Table of Debye temperature and bulk modulus, crystals that contain antimony

The table gives Debye temperature and bulk modulus of 21 crystals that contain antimony. These are calculated values, obtained with r2SCAN in the unnamed plane-wave code. The calculations do not give the mean atomic mass. The formula fixes it.

\begin{tabular}{lrrr}
\hline
crystal & mean atomic mass (u) & elastic Debye temperature (K) & bulk modulus (GPa) \\
\hline
BaNa4SrCd2Sb4 (Pm) & 85.7 & 192.43 & 30.7 \\
BaSr2CaSb2O (I4mm) & 87.5 & 238.29 & 36.7 \\
Ca2Sb (I4/mmm) & 67.3 & 299.23 & 37.7 \\
InSb (zinc blende) & 118.3 & 201.66 & 42.8 \\
In4GeSb2Se (I-42m) & 106.8 & 207.80 & 45.0 \\
AlIn2Sb3 (Imm2) & 103.7 & 229.01 & 47.4 \\
AlGa3In2Sb6 (P3m1) & 99.7 & 241.23 & 48.8 \\
GaIn2Sb2As (Imm2) & 103.0 & 231.46 & 49.9 \\
MgSiSbAs (I2\_12\_12\_1) & 62.3 & 292.50 & 55.1 \\
AlInBSb3 (Imm2) & 86.3 & 275.24 & 59.5 \\
Ga6Sb3As2P (P3m1) & 80.4 & 304.87 & 61.2 \\
Ga2SbAs (P-4m2) & 84.0 & 302.50 & 61.4 \\
AlGaBSb3 (Imm2) & 78.8 & 317.65 & 65.0 \\
Ga2SbP (P-4m2) & 73.0 & 336.12 & 67.0 \\
ScSb (rock salt) & 83.4 & 308.62 & 70.6 \\
AlB2Sb3 (C222\_1) & 69.0 & 393.05 & 80.8 \\
InCu2Sb (P-6m2) & 90.9 & 267.72 & 88.0 \\
LaPtSb (P-6m2) & 151.9 & 200.91 & 95.7 \\
MnPtSb (half-Heusler) & 123.9 & 229.05 & 117.9 \\
MoSb (CsCl type) & 108.9 & 381.34 & 173.1 \\
VFeSb (half-Heusler) & 76.2 & 389.21 & 175.1 \\
\hline
\end{tabular}

The trend is negative. Crystals whose Debye temperature is higher usually show a lower mean atomic mass. MoSb and BaNa4SrCd2Sb4 do not fit. With 381.34 K against 192.43 K, MoSb has the higher Debye temperature. Its mean atomic mass, 108.9 u, is nonetheless higher than that of BaNa4SrCd2Sb4, 85.7 u. Compare also AlGaBSb3 with MgSiSbAs. The Debye temperature is higher for AlGaBSb3 (317.65 K) than for MgSiSbAs (292.50 K). The mean atomic mass does not follow. It is higher for AlGaBSb3 (78.8 u) than for MgSiSbAs (62.3 u). The Debye temperature of AlB2Sb3 is the highest in the set (393.05 K). The Debye temperature of BaNa4SrCd2Sb4 is the lowest (192.43 K).